For 10 crystals of space group Cmcm that contain antimony, the table gives the volumes per atom as calculated with PBE+U in VASP. Only the mean atomic mass is taken directly from the formula.

| crystal | mean atomic mass (u) | volume per atom (Å³) |
|---|---|---|
| Eu2Mn2Zn3Sb | 91.5 | 22.26 |
| Mn2BiSbO6 | 53.7 | 16.05 |
| NbMn2SbO6 | 42.1 | 15.99 |
| NiSnSbF7 | 43.2 | 14.88 |
| K2LiSb | 51.7 | 36.29 |
| Eu2Zn5Sb | 94.1 | 22.43 |
| Ni2SbAsO6 | 41.0 | 13.12 |
| Mn2SbPO6 | 35.9 | 13.78 |
| CrCo2SbO6 | 38.8 | 13.58 |
| K2AgSb | 77.0 | 35.31 |

The volume per atom ranges from 13.12 Å³ for Ni2SbAsO6 to 36.29 Å³ for K2LiSb. The volume per atom and the mean atomic mass tend to increase together across the table. An exception is K2LiSb: its volume per atom is larger than that of Eu2Mn2Zn3Sb (36.29 Å³ against 22.26 Å³), yet its mean atomic mass is lower (51.7 u against 91.5 u). For the 5 crystals that contain oxygen, the volume per atom averages 14.50 Å³. The remaining crystals average 26.23 Å³.